Crystals of three elements and their Fermi velocities

This table covers 7 crystals of three elements. Their Fermi velocities were calculated with vdW-DF2 using SIESTA. The crystal structures had been relaxed with PBE+D3(BJ) before these calculations. Mean atomic masses in the table come directly from the formulas, not from the calculations.

| crystal | structure | mean Fermi velocity (×10⁵ m/s) | mean atomic mass (u) |
|---|---|---|---|
| TiSeS | P3m1 | 3.39 | 53.0 |
| HfTeSe | P3m1 | 3.86 | 128.4 |
| Al2BiSb | P4mm | 4.77 | 96.2 |
| CuBiO2 | P4mm | 5.23 | 76.1 |
| Ga2BiSb | P4mm | 5.55 | 117.5 |
| B2SbN | Cmm2 | 6.44 | 39.3 |
| In2BiSb | P4mm | 6.53 | 140.1 |

Of the crystals listed, In2BiSb has the highest Fermi velocity, 6.53 ×10⁵ m/s, and TiSeS the lowest, 3.39 ×10⁵ m/s. No clear relation between Fermi velocity and mean atomic mass appears in this table. Replacing one element by the next in its group raises the Fermi velocity at each step: Al2BiSb 4.77 ×10⁵ m/s, Ga2BiSb 5.55 ×10⁵ m/s, In2BiSb 6.53 ×10⁵ m/s.